## Table of volume per atom and density: crystals of space group I-42d

UPET 0.3.1 calculations with PET-OMat-S gave the volume per atom and density of the 14 crystals of space group I-42d set out in the table. Unlike the other columns, the mean atomic mass is not a computed quantity but follows from the formula.

\begin{tabular}{lrrr}
\hline
crystal & volume per atom (Å³) & mean atomic mass (u) & density (g/cm³) \\
\hline
GaCuTe2 & 28.21 & 97.12 & 5.717 \\
InCuSe2 & 25.36 & 84.08 & 5.505 \\
LiGaTe2 & 30.78 & 82.97 & 4.476 \\
In2AsN & 21.77 & 79.64 & 6.073 \\
MgPbP2 & 27.16 & 73.36 & 4.485 \\
AlInAs2 & 26.31 & 72.91 & 4.601 \\
GaCuSe2 & 22.62 & 72.80 & 5.345 \\
InAgS2 & 25.23 & 71.70 & 4.720 \\
AlCuSe2 & 22.16 & 62.12 & 4.654 \\
CuBSe2 & 17.22 & 58.07 & 5.600 \\
MgHfN2 & 14.27 & 57.70 & 6.713 \\
GeSn2N4 & 13.99 & 52.30 & 6.209 \\
MgSnP2 & 25.56 & 51.24 & 3.329 \\
BeSiN2 & 8.49 & 16.28 & 3.182 \\
\hline
\end{tabular}

Mean atomic mass and volume per atom broadly go together here: a higher mean atomic mass usually comes with a larger volume per atom. Compare In2AsN and MgSnP2. Although In2AsN has the higher mean atomic mass (79.64 u, with 51.24 u for MgSnP2), its volume per atom is smaller, at 21.77 Å³ against 25.56 Å³.